## Computed transverse speed of sound and Young's modulus for a set of crystals of the Cu3Au type

The following table lists 17 crystals of the Cu3Au type together with their transverse speed of sound and Young's modulus, values that were obtained from LDA calculations carried out in VASP 6.6.1.

| crystal | transverse speed of sound (km/s) | Young's modulus (GPa) |
|---|---|---|
| La3Y | 1.8 | 52.08 |
| YSn3 | 1.7 | 61.83 |
| InAg3 | 1.7 | 82.30 |
| YIn3 | 2.0 | 84.73 |
| Al3Cu | 3.1 | 106.47 |
| Ag3Au | 1.7 | 107.04 |
| LaGe3 | 2.6 | 119.85 |
| HfZn3 | 2.3 | 140.95 |
| Pd3Pb | 2.1 | 155.26 |
| Al3Co | 3.9 | 179.70 |
| HfAl3 | 3.3 | 179.77 |
| InPt3 | 2.1 | 214.57 |
| NbZn3 | 3.2 | 215.80 |
| Fe3Au | 2.6 | 216.43 |
| AlCo3 | 3.4 | 250.66 |
| FeNi3 | 3.5 | 298.90 |
| HfIr3 | 2.9 | 446.47 |

On the whole, crystals with a higher Young's modulus also tend to have a higher transverse speed of sound, although the tendency is not without exceptions. An exception can be seen in HfIr3 compared with Al3Co, since HfIr3 has a higher Young's modulus (446.47 GPa as opposed to 179.70 GPa) but a lower transverse speed of sound (2.9 km/s as opposed to 3.9 km/s).